Listed below are mean nearest-neighbour distance and maximum zone-centre phonon frequency without LO shift of 14 crystals that contain carbon. All values were calculated with PET-MAD-S 1.6 using UPET.

```
crystal     structure  mean nearest-neighbour distance (Å)  max. phonon at Γ, no LO shift (cm⁻¹)
SrAu4TeC          R3m                                2.539                                478.22
ZrHfC2           R-3m                                2.339                                667.12
Y3CF5           P-62m                                2.289                                451.03
Ge9C               Cm                                2.275                                602.22
HfTaC2          P-6m2                                2.237                                903.43
Zn3Cd3C2S2       Cmm2                                2.235                                651.47
Ta3NbC4        I4/mmm                                2.223                                610.16
TaSiSnC          P3m1                                2.174                                920.29
TiWCN            Pmm2                                2.157                                679.28
MoSiC            I4mm                                2.149                                572.98
VMoC2            Pmma                                2.133                                657.45
Ge3C             P3m1                                2.124                                619.73
Ti2VCN2        I4/mmm                                2.073                                685.13
MgNi3C          Pm-3m                                2.049                                600.47
```

Mean nearest-neighbour distance and maximum zone-centre phonon frequency without LO shift show no clear relation in this table. The maximum zone-centre phonon frequency without LO shift is highest for TaSiSnC and lowest for Y3CF5. With mean nearest-neighbour distance 2.237 Å for HfTaC2 and 2.223 Å for Ta3NbC4, the two are close, yet their maximum zone-centre phonon frequencies without LO shift differ clearly: 903.43 cm⁻¹ against 610.16 cm⁻¹. For the 3 crystals that contain tantalum, the maximum zone-centre phonon frequency without LO shift averages 811.29 cm⁻¹. The remaining crystals average 605.92 cm⁻¹.